## Point defects in crystals that contain oxygen compared by substitution energy and maximum gap near the Fermi level

The table lists substitution energy and maximum gap near the Fermi level for 10 point defects in crystals that contain oxygen. All values were calculated with LDA in the unnamed code.

| crystal | crystal structure | defect | substitution energy (eV) | max. gap near the Fermi level (eV) |
|---|---|---|---|---|
| ZrTi2Pb3O9 | Cm | F-doped, cell of 30 atoms | -0.1 | 2.283 |
| Cd2SnO4 | Pbam | Ge-doped, cell of 28 atoms | 0.1 | 0.646 |
| ZrGeO4 | F222 | F-doped, +1.5% biaxial strain in the (110) plane, cell of 30 atoms | 0.7 | 2.792 |
| ZrTiO4 | I-4m2 | Ta-doped, −1% biaxial strain in the (001) plane, cell of 30 atoms | 0.8 | 2.849 |
| Al3GaO6 | R3 | Si-doped, cell of 40 atoms | 1.5 | 4.927 |
| SiO2 | P4_2/mnm | F-doped, cell of 24 atoms | 4.9 | 4.569 |
| SrTiO3 | cubic perovskite | Ga-doped, cell of 40 atoms | 5.8 | 1.939 |
| LaYO3 | P-3m1 | N-doped, cell of 30 atoms | 5.9 | 3.351 |
| ScAlGaInO6 | R3 | Zn-doped, cell of 40 atoms | 6.2 | 3.011 |
| LiNbO2 | P6_3/mmc | P-doped, cell of 32 atoms | 6.6 | 1.359 |

P-doped LiNbO2 has the highest substitution energy in the table: 6.6 eV. F-doped ZrTi2Pb3O9 has the lowest: -0.1 eV. The substitution energy and the maximum gap near the Fermi level show no clear relation in this table. A mean substitution energy of 0.5 eV holds for the 3 crystals that contain zirconium. The remaining ones average 4.4 eV.

Each defect is neutral. Its energy counts atoms as exchanged with the pure elements.